This table holds Poisson's ratio and elastic constant C44 of 9 crystals of space group P3m1 that contain carbon, each computed with PBE using the unnamed code.

```
crystal,Poisson's ratio,C44 (GPa)
ZrSiC2,0.405,2.9
HfSiC2,0.366,15.1
In2CO,0.343,37.9
MoSiC2,0.293,76.8
Si5C,0.238,61.4
NbMo3C2N2,0.227,231.3
WSi3C4,0.227,110.3
Nb2WCN2,0.226,227.5
SiC7,0.124,285.3
```

The Poisson's ratio ranges from 0.124 for SiC7 to 0.405 for ZrSiC2. Crystals with a higher elastic constant C44 mostly have a lower Poisson's ratio. Not every pair follows this. For MoSiC2 the elastic constant C44 is 76.8 GPa, for Si5C it is 61.4 GPa, yet the Poisson's ratio of MoSiC2, at 0.293, is higher than the 0.238 of Si5C.